## Calculated bulk modulus and band gap for crystals that contain lithium

For 6 crystals that contain lithium we calculated the bulk modulus and band gap with r2SCAN in the unnamed plane-wave code, and the results are gathered in the table below. The mean atomic mass is not a result of the calculations but follows directly from the chemical formula.

```
crystal         structure  bulk modulus (GPa)  band gap (eV)  mean atomic mass (u)
Li2Te        antifluorite                  28           4.09                  47.2
LiGeN              P6_3mc                  74           1.83                  31.2
BaLiF3   cubic perovskite                  80           7.40                  40.3
Li2O2            P6_3/mmc                  81           2.83                  11.5
Li2O         antifluorite                  87           5.77                  10.0
LiAlO2               R-3m                 150           7.48                  16.5
```

The mean atomic mass and the bulk modulus broadly move in opposite directions here, with a higher mean atomic mass typically paired with a lower bulk modulus. BaLiF3 and LiGeN break the pattern: BaLiF3 has the higher mean atomic mass of the two (40.3 u versus 31.2 u), and still its bulk modulus (80 GPa) is higher than that of LiGeN (74 GPa). Looking at the bulk modulus, the values span from 28 GPa for Li2Te to 150 GPa for LiAlO2. Averaged over the 3 crystals that contain oxygen, the bulk modulus is 106 GPa, compared with 61 GPa for the rest.